**Calculated maximum atomic spin moment, formation energy, volume per atom and density of crystals of space group Cmmm**

The table below gives maximum atomic spin moment, formation energy, volume per atom and density for 6 crystals of space group Cmmm, calculated with LDA using Quantum ESPRESSO 7.5. LDA usually gives volumes slightly smaller than measured ones, and so densities that are slightly too high.

```
crystal	max. spin moment of an atom (μB)	formation energy (eV/atom)	volume per atom (Å³)	density (g/cm³)
Mn2FeNi3	2.130	0.0346	10.1	9.37
Sr2CaRu3O9	0.622	-2.1185	11.5	6.40
Mn2FePt3	2.737	-0.1161	13.1	15.88
CoNi2Cu	1.591	0.0634	10.2	9.75
VMnS4	1.270	-0.7681	15.6	4.16
Ni2CuRh	0.234	0.0542	11.2	10.56
```

Of the crystals listed, VMnS4 has the largest volume per atom (15.6 Å³) and Mn2FeNi3 the smallest (10.1 Å³). The volume per atom and the formation energy mostly move in opposite directions: a larger volume per atom usually comes with a lower formation energy. Compare Mn2FePt3 with Sr2CaRu3O9. Although Mn2FePt3 has the larger volume per atom (13.1 Å³, against 11.5 Å³), its formation energy of -0.1161 eV/atom is higher than the -2.1185 eV/atom of Sr2CaRu3O9. Of the crystals in the table, 3 contain nickel. Their volume per atom averages 10.5 Å³, while the other crystals average 13.4 Å³.